## Table of mean nearest-neighbour distance, ionisation energy and minimum direct gap for films with (110) faces

For 9 films with (110) faces, mean nearest-neighbour distance, ionisation energy and minimum direct gap were computed with PBEsol, using VASP 6.6.1, and are collected below.

| crystal | crystal structure | film | mean nearest-neighbour distance (Å) | ionisation energy (eV) | minimum direct gap (eV) |
|---|---|---|---|---|---|
| BN(110) | – | 8 Å, B at the surface | 1.510 | 6.60 | 2.97 |
| Cd2As2O7(110) | – | 11 Å, O at the surface | 1.803 | 7.30 | 2.19 |
| Ag3IBr2(110) | I4/mmm | 5.8 Å | 2.768 | 5.51 | 2.00 |
| ZnSe(110) | zinc blende | 11.9 Å | 2.405 | 5.67 | 1.71 |
| AlSb(110) | zinc blende | 4.4 Å | 2.621 | 5.16 | 1.51 |
| ScAlGaN3(110) | I4mm | 4.3 Å | 2.031 | 4.16 | 1.28 |
| CdSnP2(110) | I-42d | 8.3 Å | 2.494 | 5.24 | 1.11 |
| HgS(110) | zinc blende | 6.3 Å | 2.490 | 5.53 | 0.85 |
| Sn4PbSe5(110) | I4/mmm | 9.0 Å | 2.909 | 4.08 | 0.21 |

Sn4PbSe5(110) has the largest mean nearest-neighbour distance of the set, 2.909 Å, while the smallest mean nearest-neighbour distance is that of BN(110), 1.510 Å. Set side by side, mean nearest-neighbour distance and ionisation energy mostly run against each other, a larger mean nearest-neighbour distance going with a lower ionisation energy. Compared with ScAlGaN3(110), Ag3IBr2(110) has a larger mean nearest-neighbour distance, 2.768 Å against 2.031 Å, and nevertheless a higher ionisation energy, 5.51 eV against 4.16 eV.